Computed maximum atomic spin moment, volume per atom and formation energy of selected crystals that contain boron

For 11 crystals that contain boron, the maximum atomic spin moment, volume per atom and formation energy given here were calculated with PBE, using VASP. While the other quantities are calculated, the mean atomic mass is fixed by the chemical formula.

| crystal | max. spin moment of an atom (μB) | volume per atom (Å³) | mean atomic mass (u) | formation energy (eV/atom) |
|---|---|---|---|---|
| La3Co13B2 (P6/mmm) | 1.5 | 13.5 | 66.92 | -0.14 |
| YCrB3C (Pbam) | 0.6 | 9.3 | 30.89 | -0.45 |
| CrRuMoB2 (Pnnm) | 0.0 | 10.4 | 54.13 | -0.36 |
| Fe4MoSiB (Cmc2_1) | 2.4 | 11.1 | 51.18 | -0.25 |
| Ta6V3Fe3B2 (Imm2) | 0.9 | 14.1 | 101.98 | -0.27 |
| Y4Cr3B6 (R-3m) | 2.0 | 13.9 | 44.34 | -0.36 |
| NbCoB2 (Pnma) | 0.0 | 9.7 | 43.36 | -0.61 |
| Ga2Co21B6 (Fm-3m) | 1.7 | 9.8 | 49.72 | -0.20 |
| La3Mn8B6 (Fmmm) | 2.1 | 12.9 | 54.18 | -0.21 |
| V5B4C2 (Cmmm) | 0.0 | 8.5 | 29.27 | -0.55 |
| FeNi2W3B (Fd-3m) | 1.6 | 12.5 | 105.08 | -0.04 |

With 14.1 Å³, Ta6V3Fe3B2 shows the largest volume per atom of the set, while V5B4C2, with 8.5 Å³, shows the smallest. In general, a larger volume per atom goes together with a higher mean atomic mass in this set, although the relation is not strict. Y4Cr3B6 and CrRuMoB2 illustrate that the relation is not strict: Y4Cr3B6 has the larger volume per atom of the two (13.9 Å³ against 10.4 Å³), yet the lower mean atomic mass (44.34 u against 54.13 u). A similar volume per atom does not imply a similar mean atomic mass: Ta6V3Fe3B2 and Y4Cr3B6, at 14.1 Å³ and 13.9 Å³, have mean atomic mass values of 101.98 u and 44.34 u.

Such calculations leave open whether all of these crystals are accessible in practice. Some of them exist only as theoretical structures.